The table below lists the band gap, ionisation energy and electron affinity of 11 films with (010) faces. All values were calculated with PBE+D3(BJ) in SIESTA. Before these calculations, the crystal structures had been relaxed with a different method, PBE.

```
crystal          crystal structure    film  band gap (eV)  ionisation energy (eV)  electron affinity (eV)
Al4SbAsP2(010)                  Cm   8.1 Å          1.119                   5.174                   4.055
SiGeN2O(010)                    Cm   6.0 Å          1.684                   6.438                   4.754
Ga2InN3(010)                    Cm   5.0 Å          0.654                   4.958                   4.304
Ga3AlAs4(010)                   Cm  10.2 Å          0.905                   4.931                   4.026
Al2GaAsP2(010)                Imm2   5.9 Å          0.335                   5.173                   4.838
CuAgS(010)                    Cmcm   6.8 Å          0.777                   4.968                   4.192
Ca4LiGaAs4(010)                 Cm   4.2 Å          1.209                   4.207                   2.998
ZnSiN2(010)                 Pna2_1  12.6 Å          2.597                   5.995                   3.398
Al3BP4(010)                     Cm   5.6 Å          0.735                   5.391                   4.656
GaInS3(010)                     Cm   5.8 Å          1.945                   5.959                   4.014
AlGa2Sb2As(010)               Imm2   4.3 Å          1.176                   4.787                   3.611
```

The largest band gap belongs to ZnSiN2(010) (2.597 eV), and the smallest to Al2GaAsP2(010) (0.335 eV). There is a tendency here: a larger band gap usually goes along with a smaller electron affinity. The trend is not followed by SiGeN2O(010) and Ga3AlAs4(010). The band gap of SiGeN2O(010) is larger (1.684 eV, against 0.905 eV for Ga3AlAs4(010)), while the electron affinity of SiGeN2O(010), at 4.754 eV, is larger than the 4.026 eV of Ga3AlAs4(010). The crystals that contain phosphorus, 3 in all, have a mean band gap of 0.730 eV, while the other crystals have a mean of 1.368 eV.